We calculate the band gaps of 8 crystals that contain zirconium with LDA, running GPAW with local orbitals, and collect the results in this table. We take the crystal structures from relaxations carried out with r2SCAN. The mean atomic mass column needs only the formula of each crystal, not a calculation. The band gaps here come from LDA, which usually gives smaller values than measurements do. Whether all of these crystals can be made lies outside what these calculations show. Some are known only on paper.

| crystal | structure | band gap (eV) | mean atomic mass (u) |
|---|---|---|---|
| ZrTiPb2O6 | P4/mmm | 2.1 | 65 |
| ZrHfCo4Si4 | P4/mmm | 0.0 | 62 |
| ZrTiSn2O6 | P4/mmm | 1.5 | 47 |
| ZrTiCN | P4/mmm | 0.0 | 41 |
| ZrGeO4 | I4_1/a | 3.7 | 38 |
| ZrTi2GeO8 | Cm | 2.4 | 32 |
| ZrSiO4 | F-43m | 4.9 | 31 |
| ZrSi2GeO8 | P3m1 | 4.3 | 29 |

Averaged over the 3 crystals that contain germanium, the band gap comes to 3.5 eV. The other crystals give a mean of 1.7 eV. In most cases, a crystal whose mean atomic mass is higher has a smaller band gap. ZrTiPb2O6 breaks the pattern relative to ZrTiCN. Its mean atomic mass is higher (65 u against 41 u), while its band gap is larger (2.1 eV against 0.0 eV).